Worked example with point defects in crystals that contain boron: distance to the site's neighbours, density of states near the Fermi level and change in volume per atom

In this example, VASP and r2SCAN were used to calculate the distance to the site's neighbours, density of states near the Fermi level and change in volume per atom for 13 point defects in crystals that contain boron, and the results are collected in the table below.

<table>
<tr><th>crystal</th><th>crystal structure</th><th>defect</th><th>mean distance to neighbours (Å)</th><th>DOS within 0.4 eV of the Fermi level (states/eV per atom)</th><th>change in volume (%)</th></tr>
<tr><td>W2B</td><td>I4/mcm</td><td>Hf-doped, cell of 24 atoms</td><td>2.80</td><td>0.471</td><td>1.300</td></tr>
<tr><td>ZrBeB</td><td>P-6m2</td><td>Sc-doped, cell of 24 atoms</td><td>2.65</td><td>0.399</td><td>0.164</td></tr>
<tr><td>ZrB2</td><td>P6/mmm</td><td>V-doped, cell of 24 atoms</td><td>2.48</td><td>0.172</td><td>-2.730</td></tr>
<tr><td>ScB2</td><td>P6/mmm</td><td>W-doped, cell of 24 atoms</td><td>2.47</td><td>0.208</td><td>-3.205</td></tr>
<tr><td>V3B2</td><td>P4/mbm</td><td>Ti-doped, cell of 30 atoms</td><td>2.30</td><td>0.408</td><td>0.986</td></tr>
<tr><td>HfTaB2</td><td>P4/mmm</td><td>N-doped, cell of 32 atoms</td><td>2.29</td><td>0.293</td><td>-1.102</td></tr>
<tr><td>LaNiBN</td><td>P4/nmm</td><td>Zn-doped, cell of 32 atoms</td><td>2.21</td><td>0.411</td><td>1.215</td></tr>
<tr><td>WB2</td><td>P6_3/mmc</td><td>12.5% Al</td><td>2.15</td><td>0.388</td><td>11.470</td></tr>
<tr><td>B3AsN2</td><td>P3m1</td><td>S-doped, cell of 24 atoms</td><td>1.98</td><td>0.107</td><td>-1.323</td></tr>
<tr><td>AgBF5</td><td>P4/n</td><td>10% O</td><td>1.96</td><td>0.251</td><td>-1.645</td></tr>
<tr><td>InBP2</td><td>R3m</td><td>S-doped, cell of 28 atoms</td><td>1.92</td><td>0.186</td><td>-1.113</td></tr>
<tr><td>V5SiB2</td><td>I4/mcm</td><td>12.5% C</td><td>1.88</td><td>0.370</td><td>-0.739</td></tr>
<tr><td>LuB2C2</td><td>P4/mbm</td><td>25% N</td><td>1.53</td><td>0.166</td><td>-1.191</td></tr>
</table>

Next, compare density of states near the Fermi level and change in volume per atom. In this table, a higher density of states near the Fermi level usually goes along with a larger change in volume per atom. Looking closely, W-doped ScB2 and S-doped B3AsN2 do not fit the pattern. The density of states near the Fermi level is 0.208 states/eV per atom for W-doped ScB2 and 0.107 states/eV per atom for S-doped B3AsN2, while the change in volume per atom is -3.205 % for W-doped ScB2 and -1.323 % for S-doped B3AsN2, so the change in volume per atom of W-doped ScB2 is smaller.